Crystals that contain zirconium compared by density, density of states near the Fermi level and volume per atom

For 7 crystals that contain zirconium, the table gives the density, density of states near the Fermi level and volume per atom as calculated with PBEsol in GPAW 26.7.0. Unlike the other columns, the mean atomic mass comes directly from the formula rather than from the calculations.

```
crystal      structure  density (g/cm³)  mean atomic mass (u)  DOS within 0.2 eV of the Fermi level (states/eV per atom)  volume per atom (Å³)
ZrGa              Pnma              7.1                 80.47                                                      0.559                  18.8
ZrW4C5           P-6m2             13.7                 88.66                                                      0.347                  10.7
ZrCuH6            R-3m              5.2                 20.10                                                      0.157                   6.4
Zr2Ti2Si3Ge         Pm              5.6                 54.38                                                      0.284                  16.2
ZrTi2Si2Ge        Cmmm              5.6                 52.63                                                      0.548                  15.7
Zr6TiTe2         P-62m              7.4                 94.49                                                      0.808                  21.2
ZrVN2           P4/mmm              6.8                 42.55                                                      0.734                  10.4
```

ZrW4C5 has the highest density in the table (13.7 g/cm³), and ZrCuH6 has the lowest density (5.2 g/cm³). The data show a broad trend in which the density is higher where the mean atomic mass is higher.

Zr2Ti2Si3Ge departs from this trend: its mean atomic mass is higher than that of ZrVN2 (54.38 u against 42.55 u), yet its density is lower (5.6 g/cm³ against 6.8 g/cm³). Density is the mean atomic mass over the volume per atom. For Zr2Ti2Si3Ge, the volume per atom of 16.2 Å³, against 10.4 Å³ for ZrVN2, outweighs the heavier atoms, so Zr2Ti2Si3Ge is the less dense crystal.